Below are distance to the site's neighbours, change in volume per atom and maximum gap near the Fermi level for 13 point defects in crystals that contain zinc. All numbers come from our own PBEsol calculations in the unnamed code.

```json
[
  {"crystal": "Mg5Zn2O7", "crystal structure": "C2/m", "defect": "Al-doped, cell of 42 atoms", "mean distance to neighbours (Å)": 1.9755, "change in volume (%)": 0.863, "max. gap near the Fermi level (eV)": 2.92},
  {"crystal": "ZnSiN2", "crystal structure": "I-42d", "defect": "In-doped, cell of 32 atoms", "mean distance to neighbours (Å)": 2.1492, "change in volume (%)": 2.708, "max. gap near the Fermi level (eV)": 2.79},
  {"crystal": "Mg3Zn2O5", "crystal structure": "R-3m", "defect": "F-doped, cell of 40 atoms", "mean distance to neighbours (Å)": 2.2391, "change in volume (%)": 2.139, "max. gap near the Fermi level (eV)": 2.42},
  {"crystal": "Mg2Zn3S5", "crystal structure": "R3m", "defect": "Li-doped, cell of 40 atoms", "mean distance to neighbours (Å)": 2.3544, "change in volume (%)": -0.857, "max. gap near the Fermi level (eV)": 2.31},
  {"crystal": "CaZnO2", "crystal structure": "P-4m2", "defect": "Al-doped, cell of 32 atoms", "mean distance to neighbours (Å)": 1.8113, "change in volume (%)": 9.757, "max. gap near the Fermi level (eV)": 1.66},
  {"crystal": "MgZnO2", "crystal structure": "P3m1", "defect": "In-doped, cell of 36 atoms", "mean distance to neighbours (Å)": 2.0919, "change in volume (%)": 2.436, "max. gap near the Fermi level (eV)": 1.32},
  {"crystal": "ZnTe", "crystal structure": "zinc blende", "defect": "3.7% Cd", "mean distance to neighbours (Å)": 2.7645, "change in volume (%)": 0.851, "max. gap near the Fermi level (eV)": 1.19},
  {"crystal": "ZnSiP2", "crystal structure": "I-42d", "defect": "In-doped, cell of 32 atoms", "mean distance to neighbours (Å)": 2.4894, "change in volume (%)": 2.078, "max. gap near the Fermi level (eV)": 1.15},
  {"crystal": "MgZn2O3", "crystal structure": "Pmm2", "defect": "12.5% Ag", "mean distance to neighbours (Å)": 2.1934, "change in volume (%)": 2.334, "max. gap near the Fermi level (eV)": 0.90},
  {"crystal": "Zn2TeSe", "crystal structure": "P-4m2", "defect": "Cl-doped, cell of 32 atoms", "mean distance to neighbours (Å)": 2.6284, "change in volume (%)": 1.201, "max. gap near the Fermi level (eV)": 0.87},
  {"crystal": "ZnIn2Se4", "crystal structure": "I-4", "defect": "Sn-doped, −1% biaxial strain in the (001) plane, cell of 35 atoms", "mean distance to neighbours (Å)": 2.6913, "change in volume (%)": 0.523, "max. gap near the Fermi level (eV)": 0.67},
  {"crystal": "ZnCu2GeS4", "crystal structure": "Pmn2_1", "defect": "P-doped, cell of 32 atoms", "mean distance to neighbours (Å)": 2.2473, "change in volume (%)": 0.156, "max. gap near the Fermi level (eV)": 0.46},
  {"crystal": "Mg2Zn2Hg3Te7", "crystal structure": "Cm", "defect": "4.76% Sb", "mean distance to neighbours (Å)": 2.6925, "change in volume (%)": -0.240, "max. gap near the Fermi level (eV)": 0.38}
]
```

For the distance to the site's neighbours, ZnTe with 3.7% Cd leads the table with 2.7645 Å, and Al-doped CaZnO2 comes last with 1.8113 Å. We see a general tendency for a larger change in volume per atom to go with a smaller distance to the site's neighbours. Compare ZnTe with 3.7% Cd with Li-doped Mg2Zn3S5: the change in volume per atom of ZnTe with 3.7% Cd is larger (0.851 % against -0.857 %), and still its distance to the site's neighbours is larger, at 2.7645 Å against 2.3544 Å. One more counterexample comes from F-doped Mg3Zn2O5 and Al-doped Mg5Zn2O7. For change in volume per atom, we get 2.139 % for F-doped Mg3Zn2O5 and 0.863 % for Al-doped Mg5Zn2O7. For distance to the site's neighbours, we get 2.2391 Å for F-doped Mg3Zn2O5 and 1.9755 Å for Al-doped Mg5Zn2O7. So F-doped Mg3Zn2O5 has the larger change in volume per atom but the larger distance to the site's neighbours. The change in volume per atom hardly separates Al-doped Mg5Zn2O7 (0.863 %) from ZnTe with 3.7% Cd (0.851 %). The distance to the site's neighbours does, with 1.9755 Å against 2.7645 Å. For the 3 entries that contain tellurium, the mean distance to the site's neighbours comes to 2.6951 Å. The other entries give 2.2243 Å.